### Computed maximum atomic spin moment and gap between filled and empty levels for point defects in crystals that contain oxygen

The following table gives calculated values for 8 point defects in crystals that contain oxygen. The maximum atomic spin moment and gap between filled and empty levels were computed with BLYP, and all runs were performed with SIESTA 5.4.2. Prior to these calculations, the crystal structures had been relaxed with PBE.

| crystal | crystal structure | defect | max. spin moment of an atom (μB) | gap between filled and empty levels (eV) |
|---|---|---|---|---|
| Ba2MnO3 | C2/c | Cr-doped, cell of 24 atoms | 4.20 | 0.4 |
| ScFeO3 | R32 | Pt-doped, cell of 40 atoms | 4.03 | 0.0 |
| SrFe2P4O14 | P-1 | Ge-doped, cell of 42 atoms | 3.99 | 0.0 |
| InCuO2 | R-3m | Co-doped, cell of 28 atoms | 2.77 | 0.1 |
| Y2O3 | C2/m | Y vacancy (site 2 of 3), cell of 29 atoms | 0.62 | 0.0 |
| LaClO | P4/nmm | As-doped, cell of 24 atoms | 0.51 | 0.2 |
| Al2O3 | C2/m | H interstitial, cell of 31 atoms | 0.51 | 1.3 |
| MgZnGe2O6 | R3 | Li-doped, cell of 40 atoms | 0.06 | 0.0 |

For these crystals, gap between filled and empty levels and maximum atomic spin moment appear to vary independently of each other.